We report the lattice parameter a and density of 11 crystals of space group Aem2. All values were computed with PBEsol in GPAW 26.7.0.

| crystal | a (Å) | density (g/cm³) |
|---|---|---|
| ZnGa2S4 | 7.456 | 3.8 |
| LiGaTeS | 8.464 | 4.0 |
| ZnIn2S4 | 7.681 | 4.3 |
| In2CdS4 | 7.965 | 4.5 |
| ZnGeAs2 | 7.997 | 5.3 |
| GaCuTeS | 7.997 | 5.4 |
| GaInAs2 | 8.345 | 5.5 |
| CdGeAs2 | 8.365 | 5.5 |
| CdCu2SnTeSe3 | 8.361 | 5.9 |
| GaAgTe2 | 8.813 | 6.0 |
| GaInHgTe4 | 8.642 | 6.5 |

- At 8.813 Å, GaAgTe2 shows the largest lattice parameter a of the set. ZnGa2S4 shows the smallest, with 7.456 Å.
- In most cases, the crystals with a higher density also have a larger lattice parameter a.
- GaCuTeS and LiGaTeS form an exception. GaCuTeS leads in density, with 5.4 g/cm³ against 4.0 g/cm³. Its lattice parameter a is smaller nonetheless, with 7.997 Å against 8.464 Å.
- The 3 crystals that contain zinc have a mean lattice parameter a of 7.711 Å. The remaining crystals average 8.369 Å.